This entry records the defect formation energy and gap between filled and empty levels of 10 point defects in crystals that contain selenium. The values came from r2SCAN+D3(BJ) calculations run in VASP.

```json
[
  {"crystal": "ZrSeS", "crystal structure": "C2/m", "defect": "Zr interstitial, cell of 37 atoms", "defect formation energy (eV)": -1.83, "gap between filled and empty levels (eV)": 0.0},
  {"crystal": "ZrHfSe2S2", "crystal structure": "Pm", "defect": "S-on-Se antisite (next to 2 Hf and 1 Zr), cell of 24 atoms", "defect formation energy (eV)": -0.46, "gap between filled and empty levels (eV)": 1.0},
  {"crystal": "ZrHf2Se6", "crystal structure": "C2/m", "defect": "Zr-on-Hf antisite, cell of 27 atoms", "defect formation energy (eV)": -0.04, "gap between filled and empty levels (eV)": 0.7},
  {"crystal": "Sb6Te4Se4S", "crystal structure": "Cm", "defect": "Se vacancy (3-fold site), cell of 29 atoms", "defect formation energy (eV)": 1.55, "gap between filled and empty levels (eV)": 0.6},
  {"crystal": "GeSn3Se4S4", "crystal structure": "P-3m1", "defect": "Kr interstitial, cell of 37 atoms", "defect formation energy (eV)": 1.71, "gap between filled and empty levels (eV)": 0.6},
  {"crystal": "BiSe", "crystal structure": "P-3m1", "defect": "Bi vacancy (site 3 of 3), cell of 35 atoms", "defect formation energy (eV)": 1.76, "gap between filled and empty levels (eV)": 0.0},
  {"crystal": "SnSeS", "crystal structure": "P3m1", "defect": "S-on-Sn antisite (site 3 of 4), cell of 36 atoms", "defect formation energy (eV)": 2.44, "gap between filled and empty levels (eV)": 0.9},
  {"crystal": "WMoSe4", "crystal structure": "P-6m2", "defect": "Se-on-W antisite, cell of 24 atoms", "defect formation energy (eV)": 5.16, "gap between filled and empty levels (eV)": 0.0},
  {"crystal": "WMo3Se6S2", "crystal structure": "Cm", "defect": "Mo vacancy (site 1 of 3), cell of 23 atoms", "defect formation energy (eV)": 5.60, "gap between filled and empty levels (eV)": 0.2},
  {"crystal": "HfSeS", "crystal structure": "Cm", "defect": "Hf vacancy (next to 3 S and 3 Se), cell of 26 atoms", "defect formation energy (eV)": 7.12, "gap between filled and empty levels (eV)": 1.4}
]
```

The defect formation energy and the gap between filled and empty levels did not follow each other in any clear way here. The defect formation energy was highest for the Hf vacancy in HfSeS (7.12 eV) and lowest for the Zr interstitial in ZrSeS (−1.83 eV). Mean defect formation energy: −0.78 eV for the 3 crystals that contain zirconium, 3.62 eV for the others. Energies of the neutral defects were referenced to the pure elements, with which atoms were exchanged.